This table holds calculated density, elastic constant C44, mean nearest-neighbour distance and elastic constant C33 for 16 crystals of space group P3m1. I ran the calculations in UPET at the PET-OMat-S level.

| crystal | density (g/cm³) | C44 (GPa) | mean nearest-neighbour distance (Å) | C33 (GPa) |
|---|---|---|---|---|
| InCuSnBi | 8.1 | 15 | 2.8276 | 36.5 |
| Cd2Hg2Te3Se | 6.4 | 11 | 2.8106 | 61.0 |
| SiGe2Pb3 | 6.7 | 22 | 2.7548 | 79.8 |
| Hg3Te2S | 7.3 | 12 | 2.7380 | 63.4 |
| Mn3Cu2PtSb3 | 8.1 | 27 | 2.6508 | 133.4 |
| CuPd2Sb | 9.5 | 52 | 2.6376 | 176.3 |
| Mg2ZnCdSe4 | 4.2 | 15 | 2.5680 | 80.7 |
| AlNiCu | 6.6 | 55 | 2.4801 | 278.4 |
| Si3Ge | 3.1 | 49 | 2.3848 | 181.6 |
| Co6Ni2SiGe3 | 8.7 | 40 | 2.3565 | 308.3 |
| Al2GaSb2N | 4.5 | 19 | 2.3178 | 116.6 |
| Be3HgTe2S2 | 5.3 | 28 | 2.2925 | 142.9 |
| Ta2Nb3MoC6 | 10.0 | 200 | 2.2193 | 476.0 |
| TaMoN | 12.4 | 61 | 2.1510 | 412.7 |
| Y4AlGa3N8 | 4.9 | 29 | 2.0646 | 219.5 |
| Sc2AlInN4 | 4.3 | 58 | 2.0400 | 170.5 |

Of the crystals listed, Ta2Nb3MoC6 has the highest elastic constant C33 (476.0 GPa) and InCuSnBi the lowest elastic constant C33 (36.5 GPa). Crystals with a higher elastic constant C33 mostly have a higher elastic constant C44 as well. One deviation concerns Co6Ni2SiGe3 and Sc2AlInN4: with 308.3 GPa against 170.5 GPa, Co6Ni2SiGe3 has the higher elastic constant C33, yet its elastic constant C44, 40 GPa, is lower than the 58 GPa of Sc2AlInN4. For the crystals that contain mercury, 3 in all, the elastic constant C33 averages 89.1 GPa, while the others average 205.4 GPa.